The calculations used SevenNet-0 as implemented in SevenNet 0.13.0. They were carried out for 19 point defects in crystals that contain nitrogen. The table gives the resulting distance to the site's neighbours and change in volume per atom.

| crystal | crystal structure | defect | mean distance to neighbours (Å) | change in volume (%) |
|---|---|---|---|---|
| CrFeN2 | P3m1 | 25% S | 2.252 | 11.857 |
| Si2GeN4 | Imma | Bi-doped, cell of 28 atoms | 2.209 | 5.340 |
| Al2Ga3In3N8 | Cm | Pb-doped, cell of 32 atoms | 2.237 | 3.501 |
| ZrTi2N3 | I4/mmm | Pb-doped, cell of 30 atoms | 2.461 | 3.428 |
| Hf3TiC2N2 | P4mm | Cl-doped, cell of 32 atoms | 2.472 | 2.366 |
| Sc2InN3 | P-3m1 | Pb-doped, +3% biaxial strain in the (0001) plane, cell of 24 atoms | 2.439 | 1.623 |
| Ti2InN | P6_3/mmc | 25% C | 2.118 | 1.036 |
| Mg2InSbN4 | Pmn2_1 | Na-doped, cell of 64 atoms | 2.335 | 0.955 |
| Zr2Hf4C3N3 | Cm | 8.33% B | 2.348 | 0.535 |
| Zr3Hf2N5 | C2/m | 6.67% C | 2.286 | 0.476 |
| Al2In2PN3 | Pmm2 | Zn-doped, cell of 32 atoms | 2.105 | 0.435 |
| Al5GaN6 | P3m1 | 20% Si | 1.875 | 0.155 |
| Ba3AsN | Pm-3m | 25% Te | 3.957 | 0.032 |
| Zr2AlN | P6_3/mmc | Ga-doped, cell of 32 atoms | 3.130 | -0.112 |
| Nb2N | P-31m | 16.7% Ta | 2.144 | -0.291 |
| Zr2TiN3 | I4/mmm | Hf-doped, cell of 30 atoms | 2.226 | -0.358 |
| Ti2GaN | P6_3/mmc | Si-doped, cell of 32 atoms | 2.893 | -0.582 |
| Sc3In2N5 | Immm | Al-doped, cell of 30 atoms | 2.176 | -1.353 |
| InN | zinc blende | Si-doped, cell of 32 atoms | 1.802 | -3.555 |

The distances to the site's neighbours and the changes in volume per atom of these crystals appear unrelated. The largest distance to the site's neighbours in the table belongs to Ba3AsN with 25% Te, with 3.957 Å. The smallest belongs to Si-doped InN, with 1.802 Å. CrFeN2 with 25% S and Hf-doped Zr2TiN3 have nearly the same distance to the site's neighbours, 2.252 Å and 2.226 Å. Their changes in volume per atom differ clearly, 11.857 % against -0.358 %.